Surface energy, minimum direct gap, ionisation energy and mean nearest-neighbour distance of films that contain arsenic

I calculated the surface energy, minimum direct gap, ionisation energy and mean nearest-neighbour distance of 8 films that contain arsenic with PBEsol, using VASP, and the table lists the results.

| crystal | crystal structure | film | surface energy (J/m²) | minimum direct gap (eV) | ionisation energy (eV) | mean nearest-neighbour distance (Å) |
|---|---|---|---|---|---|---|
| NaBeAs(11-20) | P6_3/mmc | 5.7 Å | 1.0 | 1.26 | 4.52 | 2.36 |
| In5Sb3AsP(11-20) | R3m | 6.7 Å | 0.5 | 0.53 | 4.79 | 2.68 |
| Ga3In2SbAs4(11-20) | R3m | 6.3 Å | 0.6 | 0.47 | 4.91 | 2.50 |
| In3As2N(100) | Imm2 | 6.0 Å | 0.6 | 0.79 | 5.02 | 2.30 |
| Ga4Sb2AsP(010) | Cm | 4.1 Å | 0.5 | 1.49 | 5.07 | 2.41 |
| Ga3AsP2(100) | Cmc2_1 | 11.6 Å | 0.8 | 1.58 | 5.27 | 2.34 |
| Al5As3P2(11-20) | R3m | 7.9 Å | 0.8 | 1.34 | 5.52 | 2.39 |
| PbSbAsO6(11-20) | P312 | 7.7 Å | 0.9 | 2.50 | 7.23 | 1.90 |

I see a general tendency for the minimum direct gap to be larger in crystals whose ionisation energy is higher. Compare Ga3In2SbAs4(11-20) and NaBeAs(11-20). Although the ionisation energy of Ga3In2SbAs4(11-20) (4.91 eV) is higher than that of NaBeAs(11-20) (4.52 eV), the minimum direct gap of Ga3In2SbAs4(11-20) (0.47 eV) is smaller than that of NaBeAs(11-20) (1.26 eV). The ionisation energy ranges from 4.52 eV for NaBeAs(11-20) to 7.23 eV for PbSbAsO6(11-20).